Below are mean nearest-neighbour distance, formation energy and minimum optical phonon frequency for 14 crystals that contain tin, as obtained from calculations with r2SCAN in the unnamed code. The mean atomic mass is not a calculated result. It follows from the chemical formula.

```
crystal             mean nearest-neighbour distance (Å)  formation energy (eV/atom)  min. optical phonon at Γ (cm⁻¹)  mean atomic mass (u)
Al2Ga2SnO8 (C2/m)                                 1.839                     -2.4780                              132                 33.85
ZrTiSn2O6 (Pmm2)                                  1.990                     -2.5247                              -71                 47.25
Si7Sn3 (R3m)                                      2.449                      0.1562                               48                 55.27
ZrSnS4 (I-4)                                      2.408                     -0.9325                               68                 56.36
CuSnPF (P4/mmm)                                   2.242                     -0.7228                              -51                 58.06
CaSn2PbO6 (P4/mmm)                                2.182                     -1.9384                             -122                 58.07
HfSnO4 (Cm)                                       1.989                     -2.7156                               87                 60.20
CaCu2SnSe3S (Cm)                                  2.431                     -0.7783                               44                 69.36
CoSn2 (I4/mcm)                                    2.714                      0.1079                               99                 98.78
GeSnTeSe (R3m)                                    2.825                     -0.2145                               55                 99.48
Ge5Sn7 (P3m1)                                     2.641                      0.0898                               27                 99.51
Sn8Te4SeS3 (R-3m)                                 3.002                     -0.3170                              -75                102.20
AgPd2Sn (P4/mmm)                                  2.802                     -0.3152                               68                109.86
Cu2AuPd6Sn3 (Pmmm)                                2.768                     -0.3515                               52                109.89
```

The minimum optical phonon frequency ranges from -122 cm⁻¹ for CaSn2PbO6 to 132 cm⁻¹ for Al2Ga2SnO8. Within this set, mean nearest-neighbour distance does not follow minimum optical phonon frequency in any clear way.

Table note: a negative phonon frequency is an imaginary frequency. Its presence means the structure is not stable in this form.